# Lattice parameter c, maximum zone-centre phonon frequency without LO shift, minimum optical phonon frequency and volume per atom of crystals of space group P4/mmm

Each row is one of 7 crystals of space group P4/mmm. The columns give the lattice parameter c, maximum zone-centre phonon frequency without LO shift, minimum optical phonon frequency and volume per atom. These were calculated in the unnamed plane-wave code with r2SCAN.

| crystal | c (Å) | max. phonon at Γ, no LO shift (cm⁻¹) | min. optical phonon at Γ (cm⁻¹) | volume per atom (Å³) |
|---|---|---|---|---|
| AlInPt6 | 7.911 | 243.32 | 70 | 15.451 |
| AlInIr6 | 7.778 | 276.48 | 67 | 14.756 |
| GdBi2ClO4 | 9.020 | 539.44 | 57 | 17.017 |
| AlInAu6 | 8.225 | 186.44 | 35 | 17.614 |
| Ba2NbGaO6 | 8.176 | 689.34 | -92 | 13.280 |
| K2TaNbO6 | 7.987 | 826.72 | -193 | 12.735 |
| Ba2HfTiO6 | 8.135 | 706.72 | -291 | 13.694 |

- The minimum optical phonon frequency is highest for AlInPt6 (70 cm⁻¹) and lowest for Ba2HfTiO6 (-291 cm⁻¹).
- Crystals with a higher maximum zone-centre phonon frequency without LO shift mostly have a lower minimum optical phonon frequency.
- One exception is AlInIr6. It has a higher maximum zone-centre phonon frequency without LO shift than AlInAu6 (276.48 cm⁻¹ against 186.44 cm⁻¹), but a higher minimum optical phonon frequency (67 cm⁻¹ against 35 cm⁻¹).
- The 3 crystals that contain indium have a mean minimum optical phonon frequency of 57 cm⁻¹. The others have a mean of -130 cm⁻¹.

The table lists imaginary phonon frequencies as negative numbers. So a negative value shows that the structure is not stable in this form. Some of these crystals exist only on paper. Calculations of this kind do not show which ones can be made.